# Table of distance to the site's neighbours, maximum gap near the Fermi level and change in volume per atom for titanium-doped crystals that contain oxygen

Below you find the distance to the site's neighbours, maximum gap near the Fermi level and change in volume per atom of 10 titanium-doped crystals that contain oxygen. None of these values were measured. They were calculated with PBE in VASP 6.6.1.

| crystal | crystal structure | defect | mean distance to neighbours (Å) | max. gap near the Fermi level (eV) | change in volume (%) |
|---|---|---|---|---|---|
| Zr3HfO8 | P-42m | Ti-doped, cell of 24 atoms | 1.890 | 3.42 | -2.40 |
| In2CdO4 | spinel | Ti-doped, cell of 28 atoms | 2.025 | 1.07 | -1.05 |
| NbAlO4 | Cmmm | Ti-doped, +2% biaxial strain in the (001) plane, cell of 24 atoms | 1.988 | 1.52 | -0.83 |
| AlFe2BiO6 | R3 | Ti-doped, cell of 40 atoms | 1.999 | 0.47 | 0.62 |
| NaLiTa2O6 | R3 | Ti-doped, cell of 40 atoms | 1.990 | 3.18 | -0.32 |
| YBi2ClO4 | P4/mmm | Ti-doped, cell of 32 atoms | 1.948 | 1.68 | -1.55 |
| ScAlMgO4 | R3m | Ti-doped, +0.5% biaxial strain in the (0001) plane, cell of 28 atoms | 1.991 | 3.65 | 1.31 |
| Ta2O5 | Cmmm | Ti-doped, cell of 28 atoms | 2.004 | 2.23 | -0.46 |
| HfO2 | P4_2/nmc | Ti-doped, −3% biaxial strain in the (001) plane, cell of 24 atoms | 1.889 | 3.27 | -0.52 |
| Y2O3 | Ia-3 | Ti-doped, cell of 40 atoms | 2.144 | 3.37 | -1.78 |

The distance to the site's neighbours does not rise or fall in any clear way with the change in volume per atom. For these crystals, the two seem unrelated.